Computed values of density of states near the Fermi level, lattice parameter a, density and formation energy, crystals of space group F-43m that contain palladium

Listed below are the density of states near the Fermi level, lattice parameter a, density and formation energy of 6 crystals of space group F-43m that contain palladium, as calculated with LDA in VASP 6.6.1.

| crystal | DOS within 0.2 eV of the Fermi level (states/eV per atom) | a (Å) | density (g/cm³) | formation energy (eV/atom) |
|---|---|---|---|---|
| Be5Pd | 0.14 | 5.897 | 4.906 | −0.3431 |
| InCu4Pd | 0.32 | 6.767 | 10.192 | −0.1019 |
| CuAgPdSn | 0.31 | 6.276 | 10.654 | −0.1516 |
| InAuPdSb | 0.76 | 6.758 | 11.619 | 0.0910 |
| InAuPdSn | 0.51 | 6.720 | 11.753 | −0.0457 |
| InAgAuPd | 0.31 | 6.421 | 13.202 | −0.2528 |

The lattice parameter a is largest for InCu4Pd (6.767 Å) and smallest for Be5Pd (5.897 Å). Crystals with a higher density of states near the Fermi level mostly have a larger lattice parameter a as well.

This does not hold for InAuPdSb and InCu4Pd. The density of states near the Fermi level of InAuPdSb is higher (0.76 states/eV per atom against 0.32 states/eV per atom), but its lattice parameter a of 6.758 Å is smaller than the 6.767 Å of InCu4Pd. The 3 crystals that contain gold have a mean lattice parameter a of 6.633 Å, while the others average 6.313 Å.

LDA usually gives volumes slightly smaller than measured, and so densities slightly too high.